Calculated here with PBEsol in VASP: formation energy, mean nearest-neighbour distance and density of 17 crystals that contain ruthenium, one row per crystal. The column for mean atomic mass is fixed by each formula and was not calculated.

\begin{tabular}{lrrrrr}
\hline
crystal & structure & mean atomic mass (u) & formation energy (eV/atom) & mean nearest-neighbour distance (Å) & density (g/cm³) \\
\hline
PtRu3 & Pmm2 & 124.57 & 0.04 & 2.65 & 15.1 \\
RhRu5 & P-3m1 & 101.38 & 0.00 & 2.62 & 12.6 \\
CuAg3Ru4 & R-3m & 98.93 & 0.52 & 2.68 & 11.5 \\
AlAg2Ru2As & P4mm & 86.63 & 0.03 & 2.51 & 8.9 \\
Nb2Co3Ru3 & P-4m2 & 83.23 & -0.16 & 2.61 & 10.7 \\
TiTaCo5Ru & Pmm2 & 78.07 & -0.26 & 2.52 & 11.0 \\
Cr2PdRu & P4/mmm & 77.87 & 0.27 & 2.58 & 9.6 \\
Ru2SiGe & Pmn2\_1 & 75.71 & -0.42 & 2.45 & 9.1 \\
Ni6IrRuSi6Ge2 & R3 & 59.95 & -0.50 & 2.39 & 8.3 \\
RuMoN2 & P6\_3/mmc & 56.26 & -0.12 & 2.13 & 9.6 \\
NbRu4MoC6 & P-6m2 & 55.43 & 0.28 & 2.14 & 9.2 \\
KRu2BiO6 & P4/mmm & 54.62 & -1.19 & 2.09 & 7.6 \\
Al4Co2RhRu & Pmm2 & 53.72 & -0.75 & 2.48 & 7.3 \\
Al2Ru & Fddd & 51.68 & -0.69 & 2.57 & 6.3 \\
FeRuSi4 & R-3m & 44.88 & -0.37 & 2.32 & 5.4 \\
Co2NiRu2Si10 & Cm & 43.97 & -0.48 & 2.31 & 5.4 \\
Al8CoCu2Ru & I4/mmm & 41.91 & -0.23 & 2.45 & 4.4 \\
\hline
\end{tabular}

Set side by side, mean nearest-neighbour distance and mean atomic mass mostly move in the same direction, a larger mean nearest-neighbour distance going with a higher mean atomic mass. Compared with RuMoN2, Al8CoCu2Ru has a larger mean nearest-neighbour distance, 2.45 Å against 2.13 Å, and nevertheless a lower mean atomic mass, 41.91 u against 56.26 u. One more exception: Al2Ru has a larger mean nearest-neighbour distance than Ni6IrRuSi6Ge2 (2.57 Å against 2.39 Å), and yet its mean atomic mass of 51.68 u is lower than Ni6IrRuSi6Ge2's 59.95 u. The largest mean nearest-neighbour distance in the table belongs to CuAg3Ru4 (2.68 Å), the smallest mean nearest-neighbour distance to KRu2BiO6 (2.09 Å).